### Calculated change in volume per atom, density of states near the Fermi level and distance to the site's neighbours of lithium-doped crystals

With PBEsol in the unnamed plane-wave code, the change in volume per atom, density of states near the Fermi level and distance to the site's neighbours were calculated for 7 lithium-doped crystals, and the table collects the results.

| crystal | crystal structure | defect | change in volume (%) | DOS within 0.4 eV of the Fermi level (states/eV per atom) | mean distance to neighbours (Å) |
|---|---|---|---|---|---|
| Al2NiO4 | spinel | Li-doped, cell of 28 atoms | -0.974 | 0.289 | 1.941 |
| MgCu2O3 | Pmmn | Li-doped, cell of 48 atoms | -0.767 | 0.338 | 2.040 |
| Sn | diamond | Li-doped, cell of 32 atoms | -1.446 | 0.291 | 2.617 |
| Ru | hcp | Li-doped, cell of 36 atoms | -0.238 | 0.818 | 2.677 |
| Ag | P6_3/mmc | Li-doped, cell of 36 atoms | -0.373 | 0.281 | 2.848 |
| Mn2CrTe3 | C2/m | Li-doped, cell of 24 atoms | 0.855 | 0.559 | 2.853 |
| Mg3Sc2Ru | P4/mmm | Li-doped, cell of 54 atoms | -0.312 | 0.471 | 3.135 |

Where the density of states near the Fermi level is higher, the change in volume per atom is mostly larger too. The tendency does not hold for Li-doped Sn and Li-doped Ag: the density of states near the Fermi level of Li-doped Sn is higher (0.291 states/eV per atom against 0.281 states/eV per atom), but its change in volume per atom, -1.446 %, is smaller than that of Li-doped Ag, -0.373 %. Of the crystals listed, Li-doped Ru has the highest density of states near the Fermi level, at 0.818 states/eV per atom, and Li-doped Ag the lowest density of states near the Fermi level, at 0.281 states/eV per atom.